## A computational survey of transverse speed of sound and maximum atomic spin moment in crystals of the Cu3Au type

For 16 crystals of the Cu3Au type, the transverse speed of sound and maximum atomic spin moment given below were computed with VASP at the PBEsol level.

```
crystal	transverse speed of sound (km/s)	max. spin moment of an atom (μB)
Co3Ag	2.968	1.7
VPt3	2.607	1.4
Ni3Ag	2.833	0.5
Fe3Cu	3.085	2.0
CoNi3	3.430	1.7
GdPt3	2.104	6.8
FeRu3	3.927	1.3
Co3Ge	2.999	1.0
Fe3Mo	3.648	0.7
Mn3Sb	3.426	2.0
Mn3Pd	4.123	0.5
Co3W	3.541	0.2
FePd3	2.656	3.2
MnAu3	1.271	4.0
Fe3Ag	2.610	2.5
Fe3Sb	2.251	2.3
```

A higher transverse speed of sound is, for the most part, accompanied by a smaller maximum atomic spin moment. One departure from the trend concerns CoNi3 and Ni3Ag: the transverse speed of sound of CoNi3 is higher (3.430 km/s versus 2.833 km/s), yet its maximum atomic spin moment (1.7 μB) is larger than that of Ni3Ag (0.5 μB). The highest transverse speed of sound in the table, 4.123 km/s, belongs to Mn3Pd, and the lowest, 1.271 km/s, to MnAu3.